For 21 sheets that contain cadmium, the table gives the ionisation energy, minimum direct gap and electron affinity as calculated with PBE+D3(BJ) in Quantum ESPRESSO.

```
crystal,form,ionisation energy (eV),minimum direct gap (eV),electron affinity (eV)
MgCdCl4,2 layers,7.9,4.20,3.7
CaCdCl4,2 layers,8.0,3.98,4.1
ZnCd3Cl8,2 layers,7.9,3.77,4.1
CdCl2,"parallel, Cl over Cd",8.0,3.76,4.2
ZnCdBr2Cl2,single layer,7.2,3.60,3.7
CdF2,"parallel, F over Cd",8.6,3.50,5.2
CdBiClO2,single layer,6.9,3.21,3.7
CdBr2,3 layers,7.2,2.96,4.2
Cd2HgCl6,single layer,7.7,2.85,4.8
Cd3HgBr3Cl5,single layer,7.4,2.66,4.7
CdGeCl6,single layer,7.7,2.60,5.1
CdHgCl4,2 layers,7.6,2.56,5.1
CaCdI4,4 layers,6.4,2.49,4.1
CdI2,"turned 180°, I over a deeper I",6.3,2.49,3.9
CdPbI4,2 layers,6.1,2.48,3.9
CdGeI4,3 layers,5.8,2.35,4.0
CdHgBr4,2 layers,6.9,2.01,4.9
CdPb3O4,2 layers,4.1,1.63,2.6
CdSbSe3,single layer,5.7,0.89,4.8
In2Cd2O5,2 layers,7.6,0.78,7.0
CdGeI6,single layer,6.1,0.38,5.7
```

With 4.20 eV, MgCdCl4 tops the table in minimum direct gap, and CdGeI6 comes last with 0.38 eV. The minimum direct gap mostly increases along with the ionisation energy: a higher ionisation energy usually comes with a larger minimum direct gap.

In2Cd2O5 departs from this trend: its ionisation energy is higher than that of CaCdI4 (7.6 eV against 6.4 eV), yet its minimum direct gap is smaller (0.78 eV against 2.49 eV). The minimum direct gap separates CdGeCl6 (2.60 eV) clearly from In2Cd2O5 (0.78 eV), even though their values of ionisation energy are nearly equal at 7.7 eV and 7.6 eV.